This brief records the band gap and electron affinity calculated for 10 films that contain oxygen. All values came from RPBE calculations run in SIESTA. The crystal structures had been relaxed with PBE before these calculations.

| crystal | crystal structure | film | band gap (eV) | electron affinity (eV) |
|---|---|---|---|---|
| HfO2(001) | P2_1/c | 10.5 Å | 4.4 | 2.526 |
| ScAlO3(001) | C2/m | 12.8 Å | 3.8 | 1.961 |
| ZrSiO4(110) | I4_1/amd | 4.7 Å | 3.8 | 3.746 |
| SrZrO3(001) | Pnma | 5.8 Å | 3.7 | 1.204 |
| Sc2TiSiO7(010) | Cm | 4.4 Å | 3.1 | 1.885 |
| ScTaO4(001) | P2/c | 7.7 Å | 3.0 | 3.185 |
| MgTi2O5(001) | Cmcm | 10.1 Å | 2.2 | 3.542 |
| Ag2CO3(001) | P2_1/m | 5.0 Å | 1.6 | 3.974 |
| SiO2(100) | C222_1 | 13.1 Å | 1.5 | 4.956 |
| SnSiO4(100) | Pmn2_1 | 6.0 Å | 1.2 | 6.003 |

Crystals with a larger band gap mostly had a smaller electron affinity. An exception appeared between HfO2(001) and SrZrO3(001). The band gap was 4.4 eV for HfO2(001) and 3.7 eV for SrZrO3(001), but the electron affinity was 2.526 eV and 1.204 eV, so the electron affinity of HfO2(001) was larger. ZrSiO4(110) and Sc2TiSiO7(010) did not follow the tendency either. Although ZrSiO4(110) had the larger band gap, 3.8 eV to 3.1 eV, its electron affinity of 3.746 eV was larger than the 1.885 eV found for Sc2TiSiO7(010). The 4 crystals that contain silicon had a mean electron affinity of 4.147 eV. The others had a mean of 2.732 eV. SnSiO4(100) had the largest electron affinity, at 6.003 eV, and SrZrO3(001) the smallest, at 1.204 eV.